Change in volume per atom, distance to the site's neighbours and density of states near the Fermi level of point defects in crystals that contain antimony

Calculations with PBEsol in VASP were carried out for 13 point defects in crystals that contain antimony, and the resulting change in volume per atom, distance to the site's neighbours and density of states near the Fermi level are collected in the table.

| crystal | crystal structure | defect | change in volume (%) | mean distance to neighbours (Å) | DOS within 0.4 eV of the Fermi level (states/eV per atom) |
|---|---|---|---|---|---|
| Hf6NiSb2 | P-62m | 25% Bi | 1.0 | 2.987 | 0.63 |
| Ga2In2Sb3P | R3m | 12.5% Pb | 2.1 | 2.852 | 0.16 |
| Mg4InSb | R-3m | Ga-doped, cell of 24 atoms | -2.4 | 2.799 | 0.25 |
| MgAuSb | I-4m2 | 25% Sn, −2% biaxial strain in the (001) plane | -1.0 | 2.758 | 0.19 |
| MnNi2Sb | Heusler | Al-doped, cell of 32 atoms | 1.8 | 2.696 | 0.54 |
| PtSb2 | Pa-3 | Au-doped, cell of 24 atoms | 1.2 | 2.744 | 0.24 |
| AlBSb2 | R3m | Zn-doped, cell of 28 atoms | 1.8 | 2.618 | 0.14 |
| YSb | rock salt | Hf-doped, cell of 32 atoms | -1.3 | 2.952 | 0.19 |
| AuSb2 | Pa-3 | 6.25% Sn | -0.3 | 2.799 | 0.40 |
| Cu4SbAs | P4mm | P-doped, cell of 24 atoms | -0.8 | 2.560 | 0.29 |
| PdSb2 | Pa-3 | 6.25% Ge | -1.2 | 2.623 | 0.35 |
| GeSb2Te2Se2 | R-3m | Bi-doped, cell of 28 atoms | 1.4 | 3.027 | 0.38 |
| Cu3SbS4 | I-42m | Cd-doped, cell of 32 atoms | 3.0 | 2.506 | 0.34 |

The lowest density of states near the Fermi level is obtained for Zn-doped AlBSb2 (0.14 states/eV per atom) and the highest density of states near the Fermi level for Hf6NiSb2 with 25% Bi (0.63 states/eV per atom). Within this table, distance to the site's neighbours cannot be predicted from density of states near the Fermi level in any evident way.